### Calculated band gaps of crystals of space group Pmm2 that contain oxygen

For 6 crystals of space group Pmm2 that contain oxygen, the table gives the band gaps as LDA calculations in VASP 6.6.1 yield them. We take the geometries from an earlier relaxation with PBE+D3(BJ). The mean atomic mass in the table follows from the formula and not from the calculations.

```
crystal	band gap (eV)	mean atomic mass (u)
Au2Hg6S3O	0.00	142.47
AuHg3SO	0.00	141.13
Au2Hg6SO3	0.00	139.79
ZrGePb2O6	2.08	67.42
Sr2ZrGeO6	1.96	43.51
Mg2ZrGeO6	2.36	30.85
```

The table shows a tendency for the band gap to decrease as the mean atomic mass increases. Compare ZrGePb2O6 with Sr2ZrGeO6: the mean atomic mass of ZrGePb2O6, 67.42 u, exceeds that of Sr2ZrGeO6, 43.51 u, yet the band gap of ZrGePb2O6, 2.08 eV, is larger than the 1.96 eV of Sr2ZrGeO6. Of the crystals in the table, 3 contain sulfur. Their mean band gap is 0.00 eV, against 2.13 eV for the remainder.